Below you'll find the volume per atom, density of states near the Fermi level and density of 11 crystals of three elements. Everything was calculated in Quantum ESPRESSO at the PBEsol level. The mean atomic mass follows directly from the chemical formula, so no calculation was needed for it.

\begin{tabular}{lrrrrr}
\hline
crystal & structure & volume per atom (Å³) & DOS within 0.2 eV of the Fermi level (states/eV per atom) & density (g/cm³) & mean atomic mass (u) \\
\hline
PdPtSn2 & Pmn2\_1 & 19.063 & 0.25 & 11.7 & 135 \\
Cu3Au3Sn2 & Pmm2 & 16.582 & 0.26 & 12.8 & 127 \\
HfTaN2 & P4/mmm & 10.886 & 0.38 & 14.8 & 97 \\
FeCo2Ni & P2/m & 10.583 & 0.85 & 9.1 & 58 \\
ZrHf2C3 & I4/mmm & 12.408 & 0.14 & 10.8 & 81 \\
AuPdSn & I4/mmm & 18.490 & 0.45 & 12.6 & 141 \\
GaH2F & P4/mmm & 11.446 & 0.06 & 3.3 & 23 \\
CaAlCd & P-62m & 23.199 & 0.58 & 4.3 & 60 \\
Cu3SbSe4 & I-42m & 22.087 & 0.33 & 5.9 & 79 \\
FeNi3Pt4 & P4mm & 13.007 & 1.15 & 16.2 & 127 \\
Zr2NbO6 & I4/mmm & 10.580 & 0.51 & 6.5 & 41 \\
\hline
\end{tabular}

Of all the crystals listed, FeNi3Pt4 comes out with the highest density, 16.2 g/cm³, while GaH2F has the lowest, 3.3 g/cm³. There's a general trend here: the higher the density, the higher the mean atomic mass, more or less. HfTaN2 and PdPtSn2 don't follow the trend. The density of HfTaN2 is 14.8 g/cm³, that of PdPtSn2 11.7 g/cm³, yet HfTaN2 has the lower mean atomic mass: 97 u against 135 u. Even though the atoms of PdPtSn2 are heavier, it is the less dense of the two, because they take up more room: 19.063 Å³ per atom against 10.886 Å³ for HfTaN2.